This table gives the mean nearest-neighbour distance, effective electron mass and band gap of 12 crystals that contain tin, as obtained from LDA calculations carried out in VASP 6.6.1.

```
crystal      structure  mean nearest-neighbour distance (Å)  electron mass (mₑ)  band gap (eV)
SnSiO4            Ima2                               1.7123                 0.7           2.53
Cs2SnF6          P-3m1                               2.1959                 0.6           5.64
SnSiO4              C2                               1.6901                 0.6           2.98
SiGeSnO6            P2                               1.6819                 0.5           2.95
Be2SiSnN4         Ama2                               1.7703                 0.4           2.34
HfGe2SnO8          P-1                               1.9075                 0.3           2.21
SiGeSn2N4       Pmc2_1                               1.8923                 0.3           0.56
Si7Ge8Sn         F-43m                               2.3958                 0.3           0.36
SiGeSn2O8         C2/m                               1.8487                 0.3           1.69
LiLaSn2O6         Pmm2                               2.0743                 0.2           1.73
Ba4Sn5PbO15     P4/mmm                               2.2056                 0.2           1.24
BaSr2Sn3O9       P-3m1                               2.1801                 0.2           1.46
```

Looking down the table, one sees that the band gap mostly follows the effective electron mass: crystals with a larger effective electron mass usually have a larger band gap. SiGeSn2N4 is an exception to this trend: its effective electron mass is larger than that of LiLaSn2O6 (0.3 mₑ against 0.2 mₑ), yet its band gap is smaller (0.56 eV against 1.73 eV). Among the crystals in the table, Cs2SnF6 has the largest band gap (5.64 eV) and Si7Ge8Sn has the smallest band gap (0.36 eV).